## Calculated distance to the site's neighbours, change in volume per atom and maximum atomic spin moment of point defects in crystals that contain iron

Here you find 6 point defects in crystals that contain iron with their distance to the site's neighbours, change in volume per atom and maximum atomic spin moment, all calculated with PBE using VASP 6.6.1.

```
crystal    crystal structure                      defect  mean distance to neighbours (Å)  change in volume (%)  max. spin moment of an atom (μB)
Fe3Ni20B6              Fm-3m  Zn-doped, cell of 29 atoms                           2.2514                 1.147                              3.16
LiFeAs                P4/nmm                      25% Zn                           2.7193                -1.043                              0.00
Ba2NbFeO6             P4/mmm                     16.7% F                           2.2018                 3.587                              3.25
FeSn                  P6/mmm  Al-doped, cell of 36 atoms                           2.5716                -0.942                              1.99
Fe                       bcc                    12.5% Li                           2.4540                 0.130                              2.38
FeNiPt2               P4/mmm                    12.5% Cu                           2.7072                -0.229                              3.17
```

I see a tendency for distance to the site's neighbours and change in volume per atom to move in opposite directions, with some exceptions. Not every pair fits. The change in volume per atom of FeNiPt2 with 12.5% Cu is larger than that of Al-doped FeSn (-0.229 % against -0.942 %), although the distance to the site's neighbours of FeNiPt2 with 12.5% Cu is larger (2.7072 Å against 2.5716 Å).